## A table of substitution energy, distance to the site's neighbours and change in volume per atom for point defects in crystals that contain indium

Here we look at 12 point defects in crystals that contain indium. For each one, r2SCAN calculations in the unnamed code gave the substitution energy, distance to the site's neighbours and change in volume per atom shown in the table.

| crystal | crystal structure | defect | substitution energy (eV) | mean distance to neighbours (Å) | change in volume (%) |
|---|---|---|---|---|---|
| InP | rock salt | Te-doped, cell of 54 atoms | −0.296 | 2.94 | 1.5 |
| In | I4/mmm | Hg-doped, cell of 32 atoms | 0.058 | 3.32 | −0.2 |
| AlInIr6 | P4/mmm | Au-doped, cell of 32 atoms | 0.140 | 2.83 | 0.6 |
| In3Ni2 | P-3m1 | Cu-doped, cell of 30 atoms | 0.365 | 2.78 | 0.5 |
| InAgS2 | I-42d | Zn-doped, cell of 32 atoms | 0.781 | 2.33 | −2.0 |
| LiInSe2 | I4_1/amd | Te-doped, cell of 32 atoms | 0.809 | 2.93 | 1.8 |
| KInP2S7 | C2 | Ge-doped, cell of 33 atoms | 1.067 | 2.22 | 1.0 |
| GaInSb2 | R3m | Pb-doped, cell of 32 atoms | 1.123 | 2.93 | 1.3 |
| InSb | zinc blende | Au-doped, cell of 32 atoms | 1.377 | 2.68 | −1.2 |
| GaIn2AsP2 | Cm | Pb-doped, cell of 36 atoms | 1.687 | 2.72 | 1.4 |
| La2ScInO6 | P2_1/c | Sn-doped, cell of 40 atoms | 2.036 | 2.16 | 0.9 |
| Ga2In2AsN3 | R3m | Pb-doped, cell of 32 atoms | 2.212 | 2.30 | 1.5 |

The largest distance to the site's neighbours in the table belongs to Hg-doped In (3.32 Å), the smallest to Sn-doped La2ScInO6 (2.16 Å). Crystals with a higher substitution energy mostly have a smaller distance to the site's neighbours. Zn-doped InAgS2 and Pb-doped GaInSb2 break the rule: Pb-doped GaInSb2 has a higher substitution energy (1.123 eV against 0.781 eV) and still a larger distance to the site's neighbours (2.93 Å against 2.33 Å).